## Calculated formation energy, density and mean nearest-neighbour distance of crystals that contain niobium

This table gives calculated values of the formation energy, density and mean nearest-neighbour distance for 16 crystals that contain niobium. The calculations used SevenNet-l3i5 as implemented in SevenNet. The column for mean atomic mass is derived from the formula rather than from the calculations.

```
crystal       structure  mean atomic mass (u)  formation energy (eV/atom)  density (g/cm³)  mean nearest-neighbour distance (Å)
NbCu               R-3m                  78.2                        0.36              8.2                                2.790
NbP         zinc blende                  61.9                       -0.14              4.8                                2.407
NbCo3        Cu3Au type                  67.4                       -0.17              9.2                                2.581
TaNbSe5            I4mm                  95.5                       -0.30              3.8                                2.485
Ta2Nb4Se15           Cm                  91.3                       -0.50              5.6                                2.539
NbAlRu2          P4/mmm                  80.5                       -0.54              9.0                                2.662
Nb3Al3N8            P-6                  33.7                       -0.94              3.9                                1.880
HfTi4NbN6          P3m1                  45.6                       -1.62              7.4                                2.152
Li2NbBiO6           R-3                  41.2                       -1.82              5.8                                1.999
Sr2NbPbO6         Fm-3m                  57.1                       -2.24              6.0                                2.237
NaNbO3              R-3                  32.8                       -2.43              4.0                                2.016
TaNbO4             Cmmm                  56.3                       -2.51              7.7                                2.031
Sr3LiNbO6          R-3c                  41.7                       -2.72              4.7                                2.181
NbAlO4             P2/c                  30.6                       -2.73              4.9                                1.914
ZrHfNb2O8          Pmm2                  48.6                       -2.79              7.4                                2.186
Lu2TaNbO8            C2                  62.6                       -3.20              8.6                                1.969
```

Of the crystals in the table, NbCu has the largest mean nearest-neighbour distance at 2.790 Å, and Nb3Al3N8 has the smallest, at 1.880 Å. On the whole, the mean atomic mass and the mean nearest-neighbour distance rise together: where the mean atomic mass is higher, the mean nearest-neighbour distance is mostly larger too. One counterexample is Lu2TaNbO8, whose mean atomic mass of 62.6 u is higher than that of Sr3LiNbO6 (41.7 u), although its mean nearest-neighbour distance, 1.969 Å, is smaller than the 2.181 Å of Sr3LiNbO6. Likewise, the mean nearest-neighbour distance of TaNbSe5 is smaller than that of NbCu (2.485 Å and 2.790 Å), even though TaNbSe5 has a higher mean atomic mass (95.5 u and 78.2 u).